Listed below are density of states near the Fermi level, Fermi velocity and formation energy of 8 crystals with the half-Heusler structure. All values were calculated with r2SCAN using VASP.

| crystal | DOS within 0.2 eV of the Fermi level (states/eV per atom) | mean Fermi velocity (×10⁵ m/s) | formation energy (eV/atom) |
|---|---|---|---|
| CdPtSi | 0.4 | 10.2 | -0.2010 |
| InCuAu | 0.4 | 11.2 | -0.0384 |
| PaSO | 1.1 | 1.7 | -2.3754 |
| AlAgGe | 0.2 | 7.9 | 0.1455 |
| AlCoNi | 1.4 | 2.1 | 0.0581 |
| AlCoCu | 1.2 | 2.6 | 0.2765 |
| GaInPt | 0.4 | 11.3 | -0.5642 |
| CoWSi | 1.4 | 2.3 | -0.0181 |

Fermi velocity and density of states near the Fermi level tend to move in opposite directions in this table. An exception is InCuAu. Its Fermi velocity, 11.2 ×10⁵ m/s, is higher than that of AlAgGe, 7.9 ×10⁵ m/s, but its density of states near the Fermi level, 0.4 states/eV per atom, is higher than the 0.2 states/eV per atom of AlAgGe.

The tendency likewise fails for CoWSi against PaSO: a higher Fermi velocity (2.3 ×10⁵ m/s against 1.7 ×10⁵ m/s) goes with a higher density of states near the Fermi level (1.4 states/eV per atom against 1.1 states/eV per atom). For the 3 crystals that contain cobalt, the Fermi velocity averages 2.3 ×10⁵ m/s. The remaining crystals average 8.5 ×10⁵ m/s.